Reading a table of electron affinity, minimum direct gap and ionisation energy for films with (100) faces

Each row of the table is one of 16 films with (100) faces, and the columns give the electron affinity, minimum direct gap and ionisation energy. These values were obtained by calculation with LDA in SIESTA 5.4.2. The structures used here were relaxed beforehand with PBEsol, another method.

| crystal | crystal structure | film | electron affinity (eV) | minimum direct gap (eV) | ionisation energy (eV) |
|---|---|---|---|---|---|
| YSc2InN4(100) | I-4m2 | 11.5 Å | 2.882 | 1.0 | 3.8 |
| SiGe3(100) | P-4m2 | 5.9 Å, H-capped | 3.234 | 1.5 | 4.7 |
| MgGeN2(100) | Pna2_1 | 5.5 Å | 3.493 | 1.6 | 5.0 |
| Si5Sn(100) | I-4m2 | 5.9 Å, H-capped | 3.640 | 1.0 | 4.6 |
| YAgTe2(100) | P-42_1m | 6.9 Å | 4.056 | 1.3 | 5.4 |
| MgCdF4(100) | Cmmm | 3.5 Å | 4.145 | 2.9 | 7.0 |
| Ga4InAs5(100) | I-4 | 13.7 Å | 4.340 | 0.8 | 5.1 |
| Sr2ScVO6(100) | I4/m | 11.1 Å | 4.441 | 1.7 | 6.1 |
| Ag2Se(100) | P2_12_12_1 | 9.0 Å | 4.571 | 1.1 | 5.5 |
| In5SbAs4(100) | I-4m2 | 6.6 Å | 4.652 | 0.7 | 4.8 |
| Ga2SeS(100) | Pmn2_1 | 3.7 Å | 4.747 | 1.6 | 5.9 |
| Al2InSbAs2(100) | Imm2 | 6.3 Å | 4.910 | 0.5 | 5.1 |
| Mg2SiSnN4(100) | I-4 | 9.4 Å | 5.110 | 0.2 | 5.3 |
| Ga2O3(100) | C2/m | 11.9 Å | 5.247 | 2.1 | 7.4 |
| GaInO3(100) | C2/m | 19.0 Å | 5.316 | 1.7 | 6.9 |
| WO3(100) | P4/ncc | 5.3 Å | 5.865 | 2.7 | 8.5 |

For minimum direct gap, the table runs from 0.2 eV for Mg2SiSnN4(100) up to 2.9 eV for MgCdF4(100). There is a tendency here, though not a strict law. A higher ionisation energy generally goes with a larger minimum direct gap. The trend breaks for Mg2SiSnN4(100) and SiGe3(100): Mg2SiSnN4(100) has a higher ionisation energy (5.3 eV, against 4.7 eV for SiGe3(100)), but the minimum direct gap of Mg2SiSnN4(100) is smaller, at 0.2 eV against 1.5 eV. Group the crystals by whether they contain arsenic. The 3 that do have a mean minimum direct gap of 0.7 eV, the others one of 1.6 eV.